A computational survey of work function, density of states near the Fermi level and mean nearest-neighbour distance in sheets that contain tantalum

The table lists the work function, density of states near the Fermi level and mean nearest-neighbour distance of 9 sheets that contain tantalum, calculated at the rVV10 level with the unnamed code.

| crystal | form | work function (eV) | DOS within 0.2 eV of the Fermi level (states/eV per atom) | mean nearest-neighbour distance (Å) |
|---|---|---|---|---|
| TaWMoS6 | single layer | 5.9 | 0.3 | 2.44 |
| TaS2 | single layer | 5.2 | 0.6 | 2.50 |
| Ti2TaSe6 | single layer | 5.1 | 0.5 | 2.59 |
| TaMo4Se10 | 2 layers | 5.5 | 0.4 | 2.57 |
| HfTaNb2S8 | 2 layers | 5.7 | 0.4 | 2.50 |
| Ta5Te2 | single layer | 4.0 | 0.7 | 2.91 |
| TaMoSe4 | single layer | 5.5 | 0.6 | 2.59 |
| TaMo3Se8 | single layer | 5.4 | 0.4 | 2.58 |
| TaNbPdSe6 | single layer | 5.3 | 0.2 | 2.57 |

The work function generally runs counter to the mean nearest-neighbour distance, being smaller in crystals whose mean nearest-neighbour distance is larger. This tendency is not without exceptions. Although TaMoSe4 has the larger mean nearest-neighbour distance (2.59 Å against 2.50 Å for TaS2), its work function of 5.5 eV is larger than that of TaS2, 5.2 eV.